## Values of mean nearest-neighbour distance and density calculated for crystals of space group P3m1

The mean nearest-neighbour distance and density reported here for 8 crystals of space group P3m1 are calculated values. They were obtained with UPET 0.3.1, using PET-MAD-S 1.6+D3(BJ). The mean atomic mass is given for reference and is derived from the chemical formula alone.

| crystal | mean nearest-neighbour distance (Å) | density (g/cm³) | mean atomic mass (u) |
|---|---|---|---|
| ZrSnSeS3 | 2.589 | 4.48 | 64 |
| AlCuTe2 | 2.558 | 5.30 | 86 |
| GaInSe2 | 2.557 | 5.31 | 86 |
| CuSbPCl | 2.524 | 5.02 | 63 |
| W2Mo2Se7S | 2.506 | 7.79 | 95 |
| CuBiAsCl | 2.442 | 5.94 | 96 |
| W4SeS7 | 2.418 | 7.87 | 87 |
| MgCd2O3 | 2.070 | 5.66 | 50 |

Where the density is higher, the mean nearest-neighbour distance is mostly smaller. An exception to this trend is W2Mo2Se7S: its density is higher than that of MgCd2O3 (7.79 g/cm³ vs 5.66 g/cm³), yet its mean nearest-neighbour distance is larger (2.506 Å vs 2.070 Å). The mean nearest-neighbour distance is largest for ZrSnSeS3 (2.589 Å) and smallest for MgCd2O3 (2.070 Å).